The table lists minimum optical phonon frequency and Debye temperature for 12 crystals that contain hafnium. All values were calculated with MACE-MPA-0 in MACE 0.3.16.

| crystal | structure | min. optical phonon at Γ (cm⁻¹) | elastic Debye temperature (K) |
|---|---|---|---|
| HfNbPb2O6 | Fm-3m | -117.5 | 334.4 |
| HfCd2SnO6 | P4/m | -101.6 | 434.7 |
| KHf2BiO6 | Amm2 | 39.2 | 402.5 |
| Hf2In2O7 | C2/m | 45.5 | 272.3 |
| HfCoNiSi2 | Cccm | 71.5 | 441.5 |
| Zr2HfNbO8 | R-3m | 77.8 | 521.1 |
| HfTa2NiO8 | P2 | 86.9 | 421.4 |
| HfTiSiGe | P2_1/m | 102.7 | 425.9 |
| Zr4Hf2C3N3 | Cm | 105.1 | 645.1 |
| HfTi2N2O | I4mm | 124.0 | 528.5 |
| HfVP2 | Imm2 | 139.8 | 450.4 |
| MgHfAl2O6 | R3 | 182.9 | 612.5 |

The trend is positive. A higher minimum optical phonon frequency usually comes with a higher Debye temperature. Compare Hf2In2O7 with HfCd2SnO6. The minimum optical phonon frequency of Hf2In2O7 is higher, at 45.5 cm⁻¹ against -101.6 cm⁻¹. The Debye temperature of Hf2In2O7 is lower, at 272.3 K against 434.7 K. This breaks the trend. HfTa2NiO8 and HfCoNiSi2 form another exception. HfTa2NiO8 has the higher minimum optical phonon frequency, at 86.9 cm⁻¹ against 71.5 cm⁻¹. Yet its Debye temperature is lower, at 421.4 K against 441.5 K. The Debye temperature spans from 272.3 K for Hf2In2O7 to 645.1 K for Zr4Hf2C3N3.

The table lists imaginary frequencies as negative values. Any imaginary frequency means this form of the structure is not stable. Whether each crystal can be made is not shown here. Some are purely hypothetical.